For 7 films with (110) faces the table gives ionisation energy, band gap and electron affinity. The numbers were calculated with HSE06@PBE, run in GPAW. The crystal structures were relaxed beforehand with PBEsol, a different method from the one used here.

| crystal | crystal structure | film | ionisation energy (eV) | band gap (eV) | electron affinity (eV) |
|---|---|---|---|---|---|
| CsRbCl2(110) | P4/mmm | 6.7 Å | 6.73 | 5.77 | 0.95 |
| NaCl(110) | rock salt | 11.9 Å | 7.30 | 5.66 | 1.64 |
| TlBr(110) | rock salt | 9.3 Å | 5.94 | 3.43 | 2.51 |
| AlAgSe2(110) | I-42d | 8.4 Å | 6.47 | 2.73 | 3.74 |
| CdS(110) | zinc blende | 18.5 Å | 6.63 | 2.27 | 4.36 |
| SiGe(110) | zinc blende | 7.8 Å, H-capped | 4.93 | 1.85 | 3.08 |
| ZnSnP2(110) | I-42d | 7.9 Å | 5.60 | 1.32 | 4.28 |

CdS(110) has the largest electron affinity in the table, 4.36 eV, while CsRbCl2(110) has the smallest, 0.95 eV. On the whole, the crystals with a larger electron affinity are the ones with a smaller band gap. Compare AlAgSe2(110) and SiGe(110). The electron affinity of AlAgSe2(110) is larger (3.74 eV against 3.08 eV), but its band gap is larger (2.73 eV against 1.85 eV).